Table 1 lists the change in volume per atom and distance to the site's neighbours of 10 silicon-doped crystals, calculated at the PET-OMat-S level with UPET.

<table>
<tr><th>crystal</th><th>crystal structure</th><th>defect</th><th>change in volume (%)</th><th>mean distance to neighbours (Å)</th></tr>
<tr><td>GaInSb2</td><td>R3m</td><td>Si-doped, cell of 28 atoms</td><td>−1.6</td><td>2.642</td></tr>
<tr><td>Al3GaO6</td><td>Cm</td><td>Si-doped, cell of 40 atoms</td><td>−1.0</td><td>1.666</td></tr>
<tr><td>Ca2In8Ag</td><td>P4/mmm</td><td>Si-doped, cell of 44 atoms</td><td>−0.9</td><td>3.288</td></tr>
<tr><td>B2SbAs</td><td>P-4m2</td><td>Si-doped, cell of 32 atoms</td><td>−0.5</td><td>2.086</td></tr>
<tr><td>Nb3Ga</td><td>Pm-3n</td><td>Si-doped, cell of 32 atoms</td><td>−0.4</td><td>2.853</td></tr>
<tr><td>Al5InAs6</td><td>Cm</td><td>Si-doped, cell of 24 atoms</td><td>−0.3</td><td>2.434</td></tr>
<tr><td>In2AsP</td><td>Pmn2_1</td><td>Si-doped, cell of 32 atoms</td><td>−0.2</td><td>2.582</td></tr>
<tr><td>TaAs</td><td>I4_1md</td><td>Si-doped, cell of 36 atoms</td><td>−0.2</td><td>2.605</td></tr>
<tr><td>Ga6SbAs5</td><td>P31m</td><td>Si-doped, cell of 36 atoms</td><td>−0.1</td><td>2.444</td></tr>
<tr><td>HfNbC2</td><td>P-6m2</td><td>Si-doped, cell of 36 atoms</td><td>2.8</td><td>2.475</td></tr>
</table>

Si-doped Ca2In8Ag shows the largest distance to the site's neighbours in the set, 3.288 Å, and Si-doped Al3GaO6 the smallest, 1.666 Å. No clear relation between change in volume per atom and distance to the site's neighbours is apparent in this table.